# Distance to the site's neighbours and change in volume per atom across a set of sulfur-doped crystals

In GPAW 26.7.0, with LDA, the distance to the site's neighbours and change in volume per atom were calculated for 9 sulfur-doped crystals, and the table reports the results.

```json
[
  {"crystal": "Si3N4", "crystal structure": "I-43d", "defect": "S-doped, cell of 28 atoms", "mean distance to neighbours (Å)": 2.1084, "change in volume (%)": 4.31},
  {"crystal": "BP", "crystal structure": "zinc blende", "defect": "S-doped, cell of 54 atoms", "mean distance to neighbours (Å)": 1.9570, "change in volume (%)": -0.16},
  {"crystal": "CsKHI", "crystal structure": "P4mm", "defect": "S-doped, cell of 32 atoms", "mean distance to neighbours (Å)": 3.1183, "change in volume (%)": -3.35},
  {"crystal": "SiGe", "crystal structure": "P3m1", "defect": "S-doped, cell of 36 atoms", "mean distance to neighbours (Å)": 2.4064, "change in volume (%)": -0.10},
  {"crystal": "Al2AsP", "crystal structure": "P-4m2", "defect": "S-doped, cell of 32 atoms", "mean distance to neighbours (Å)": 2.4182, "change in volume (%)": -1.23},
  {"crystal": "Ga5InSb3As3", "crystal structure": "P3m1", "defect": "S-doped, cell of 36 atoms", "mean distance to neighbours (Å)": 2.4542, "change in volume (%)": -1.23},
  {"crystal": "Li5Br2Cl3", "crystal structure": "R-3m", "defect": "S-doped, cell of 40 atoms", "mean distance to neighbours (Å)": 2.5398, "change in volume (%)": -1.21},
  {"crystal": "Ga3As2P", "crystal structure": "Imm2", "defect": "S-doped, cell of 30 atoms", "mean distance to neighbours (Å)": 2.4424, "change in volume (%)": 1.15},
  {"crystal": "Li6VBr8", "crystal structure": "Fm-3m", "defect": "S-doped, cell of 30 atoms", "mean distance to neighbours (Å)": 2.3658, "change in volume (%)": -0.36}
]
```

Where the distance to the site's neighbours is larger, the change in volume per atom is usually smaller. An exception is S-doped Ga3As2P against S-doped Li6VBr8: S-doped Ga3As2P has the larger distance to the site's neighbours of the two (2.4424 Å against 2.3658 Å), yet its change in volume per atom of 1.15 % is larger than that of S-doped Li6VBr8 (−0.36 %). At 3.1183 Å, the distance to the site's neighbours of S-doped CsKHI is the largest in the set. That of S-doped BP, 1.9570 Å, is the smallest.